## Computed elastic constant C13, Poisson's ratio and elastic constant C11 for crystals that contain bromine

We calculated the elastic constant C13, Poisson's ratio and elastic constant C11 of 12 crystals that contain bromine with PET-OMAD-S, using UPET 0.3.1. The results are given in the table.

| crystal | structure | C13 (GPa) | Poisson's ratio | C11 (GPa) |
|---|---|---|---|---|
| MgSn2Br6 | P-31m | 28 | 0.3464 | 43.1 |
| SrHBr | P4/nmm | 26 | 0.2431 | 70.0 |
| Ca6Sb3Br2Cl | P31m | 20 | 0.3704 | 49.2 |
| Ca2PBr | R-3m | 19 | 0.2381 | 77.6 |
| Na4TlBrCl4 | R-3m | 17 | 0.2643 | 36.7 |
| Ca2AsBr | R-3m | 17 | 0.2355 | 66.2 |
| CsCdIBr2 | P4/mmm | 15 | 0.2881 | 50.5 |
| Cs2AuPBr6 | P4/mmm | 15 | 0.2947 | 68.7 |
| Cu2HgBr4 | I-42m | 14 | 0.3387 | 23.7 |
| CsGeBr3 | R3m | 8 | 0.2202 | 27.6 |
| K2IBr | P4/mmm | 4 | 0.2860 | 21.2 |
| CsKIBr | P4mm | 3 | 0.2618 | 19.2 |

The Poisson's ratio shows no clear trend with the elastic constant C13.

Some of these crystals exist only on paper. The calculations do not show whether all of them can be made.